### Minimum direct gaps of crystals that contain niobium

Calculations with DD-RSH-CAM, performed in VASP 6.6.1, provide the minimum direct gaps of the 8 crystals that contain niobium gathered in the following table. All calculations start from crystal structures that were first relaxed with r2SCAN. The mean atomic mass simply reflects the formula of each crystal and is not a calculated result.

```
crystal     structure  mean atomic mass (u)  minimum direct gap (eV)
Y2TaNbO8           P2                 48.30                     6.52
Sc2TaNbO8          P2                 40.98                     6.32
TaNbAl2O8          P2                 37.98                     6.21
TaNbIn2O8          P2                 52.62                     6.15
BaSrScNbO6         R3                 45.88                     5.41
Ta3NbO10           P1                 56.84                     5.35
BaScNbPbO6         R3                 57.84                     4.98
Nb2MoO8          Cmm2                 37.25                     3.63
```

For these crystals, the mean atomic mass and the minimum direct gap appear to vary independently of one another. Averaged over the 5 crystals that contain tantalum, the minimum direct gap is 6.11 eV, while the remaining crystals average 4.67 eV. Among these crystals, Y2TaNbO8 has the largest minimum direct gap, at 6.52 eV, while Nb2MoO8 has the smallest, at 3.63 eV. With mean atomic masses of 37.98 u and 37.25 u, TaNbAl2O8 and Nb2MoO8 are almost alike in this respect, but their minimum direct gaps, 6.21 eV and 3.63 eV, are clearly apart.